Listed here are the electron affinity and minimum direct gap of 12 single layers that contain selenium, as obtained from r2SCAN+rVV10 calculations run in VASP. We took the crystal structures from an earlier relaxation with rev-vdW-DF2.

```
crystal,electron affinity (eV),minimum direct gap (eV)
ZrSn2Se6,5.663,1.083
Ge4SeS3,3.402,1.432
GeSnSe2,3.920,1.385
Sb4Te5Se,4.293,0.996
GeSe,3.338,1.259
Sc2Ge2Se5,4.908,1.137
Ti2Tl2AsPSe10,4.787,1.272
PtSnSe4,4.601,1.653
SnSe,3.320,1.163
MgIn2Se4,4.437,1.184
Sn2SeS,3.354,1.322
Sb2Se3,4.361,1.067
```

We see no clear connection between the electron affinity and the minimum direct gap of these crystals. Of the crystals in the table, PtSnSe4 has the largest minimum direct gap (1.653 eV) and Sb4Te5Se the smallest (0.996 eV).